We calculated the maximum atomic spin moment, maximum gap near the Fermi level, change in volume per atom and distance to the site's neighbours of 11 point defects in crystals that contain magnesium with r2SCAN, using the unnamed code. The results are summarized in the table.

```json
[
  {"crystal": "MgMnCr4Se8", "crystal structure": "F-43m", "defect": "Co-doped, cell of 28 atoms", "max. spin moment of an atom (μB)": 4.4, "max. gap near the Fermi level (eV)": 0.48, "change in volume (%)": -1.46, "mean distance to neighbours (Å)": 2.45},
  {"crystal": "MgTe", "crystal structure": "wurtzite", "defect": "Mo-doped, cell of 48 atoms", "max. spin moment of an atom (μB)": 3.1, "max. gap near the Fermi level (eV)": 1.06, "change in volume (%)": -0.03, "mean distance to neighbours (Å)": 2.81},
  {"crystal": "MgSe", "crystal structure": "zinc blende", "defect": "W-doped, cell of 54 atoms", "max. spin moment of an atom (μB)": 2.5, "max. gap near the Fermi level (eV)": 1.51, "change in volume (%)": -0.02, "mean distance to neighbours (Å)": 2.58},
  {"crystal": "Mg2ZrO4", "crystal structure": "I-42d", "defect": "12.5% N", "max. spin moment of an atom (μB)": 0.6, "max. gap near the Fermi level (eV)": 1.89, "change in volume (%)": 2.50, "mean distance to neighbours (Å)": 2.05},
  {"crystal": "MgInAg2F7", "crystal structure": "Imma", "defect": "Cd-doped, cell of 44 atoms", "max. spin moment of an atom (μB)": 0.3, "max. gap near the Fermi level (eV)": 1.98, "change in volume (%)": -0.83, "mean distance to neighbours (Å)": 2.24},
  {"crystal": "MgO", "crystal structure": "wurtzite", "defect": "2.78% N", "max. spin moment of an atom (μB)": 0.6, "max. gap near the Fermi level (eV)": 2.01, "change in volume (%)": 0.30, "mean distance to neighbours (Å)": 2.05},
  {"crystal": "MgO2", "crystal structure": "Pa-3", "defect": "6.25% B", "max. spin moment of an atom (μB)": 0.1, "max. gap near the Fermi level (eV)": 2.47, "change in volume (%)": 3.63, "mean distance to neighbours (Å)": 1.26},
  {"crystal": "Mg2TiO4", "crystal structure": "spinel", "defect": "12.5% Cl", "max. spin moment of an atom (μB)": 0.4, "max. gap near the Fermi level (eV)": 2.78, "change in volume (%)": 9.05, "mean distance to neighbours (Å)": 2.42},
  {"crystal": "Mg2PN3", "crystal structure": "Cmc2_1", "defect": "Ag-doped, cell of 48 atoms", "max. spin moment of an atom (μB)": 0.2, "max. gap near the Fermi level (eV)": 3.28, "change in volume (%)": 0.95, "mean distance to neighbours (Å)": 2.26},
  {"crystal": "Mg2SiO4", "crystal structure": "P-3m1", "defect": "12.5% Na", "max. spin moment of an atom (μB)": 0.1, "max. gap near the Fermi level (eV)": 5.36, "change in volume (%)": 1.98, "mean distance to neighbours (Å)": 2.23},
  {"crystal": "KNaMg2F6", "crystal structure": "P4/mmm", "defect": "16.7% O", "max. spin moment of an atom (μB)": 0.8, "max. gap near the Fermi level (eV)": 5.54, "change in volume (%)": 2.39, "mean distance to neighbours (Å)": 2.03}
]
```

Crystals with a larger maximum atomic spin moment tend to have a smaller maximum gap near the Fermi level. For KNaMg2F6 with 16.7% O and Cd-doped MgInAg2F7, the relation is reversed. The maximum atomic spin moment of KNaMg2F6 with 16.7% O is larger (0.8 μB against 0.3 μB), but its maximum gap near the Fermi level is larger (5.54 eV against 1.98 eV). The largest maximum gap near the Fermi level in the table belongs to KNaMg2F6 with 16.7% O, at 5.54 eV, and the smallest to Co-doped MgMnCr4Se8, at 0.48 eV.